Table of outward shift of the neighbours and maximum shift of a host atom for point defects in crystals that contain lead

The table below lists the outward shift of the neighbours and maximum shift of a host atom of 7 point defects in crystals that contain lead, calculated with rev-vdW-DF2 in Quantum ESPRESSO.

| crystal | crystal structure | defect | mean outward shift of neighbours (Å) | max. shift of a host atom (Å) |
|---|---|---|---|---|
| PbO | P4/nmm | O vacancy, cell of 31 atoms | -0.1 | 0.06 |
| PbSe | rock salt | Se-on-Pb antisite, cell of 32 atoms | 0.0 | 0.04 |
| SnPb4Te2S3 | R3m | Pb vacancy (site 1 of 4), cell of 29 atoms | 0.0 | 0.46 |
| CdPbBr4 | P2/m | Cd-on-Pb antisite, cell of 24 atoms | -0.2 | 0.22 |
| Sr2Pb2SO3 | Fmm2 | S vacancy, cell of 31 atoms | -0.2 | 0.75 |
| MgPbO2 | P4mm | Pb vacancy (site 1 of 3), cell of 23 atoms | 0.6 | 0.94 |
| PbS | P6_3mc | S vacancy, cell of 35 atoms | -0.1 | 0.14 |

The maximum shift of a host atom ranges from 0.04 Å for the Se-on-Pb antisite in PbSe to 0.94 Å for the Pb vacancy in MgPbO2. Within this set, knowing the outward shift of the neighbours of a crystal says little about its maximum shift of a host atom. The 3 crystals that contain oxygen have a mean maximum shift of a host atom of 0.58 Å, compared with 0.21 Å for the rest.